This table holds calculated volume per atom and density for 6 crystals of the CdI2 type. The method was BEEF-vdW, and the program VASP. The column for mean atomic mass is obtained from the formula of each crystal and not from the calculations.

| crystal | volume per atom (Å³) | density (g/cm³) | mean atomic mass (u) |
|---|---|---|---|
| TaS2 | 21.1 | 6.42 | 81.69 |
| TaSe2 | 23.7 | 7.90 | 112.96 |
| HfS2 | 24.2 | 5.56 | 80.87 |
| SnS2 | 25.6 | 3.96 | 60.94 |
| SnSe2 | 29.7 | 5.16 | 92.22 |
| FeI2 | 34.6 | 4.95 | 103.21 |

Among these crystals the density is highest for TaSe2 (7.90 g/cm³) and lowest for SnS2 (3.96 g/cm³). As a tendency, the crystals whose volume per atom is larger show a lower density. TaSe2 and TaS2 do not follow the tendency. The volume per atom is 23.7 Å³ for TaSe2 and 21.1 Å³ for TaS2, so larger for TaSe2, while the density of TaSe2 (7.90 g/cm³) is higher than that of TaS2 (6.42 g/cm³). TaSe2 is the denser of the two even though its volume per atom is larger. The reason is that its atoms are heavier on average, 112.96 u against 81.69 u for TaS2. Since density is the mean atomic mass divided by the volume per atom, the heavier atoms outweigh the additional volume.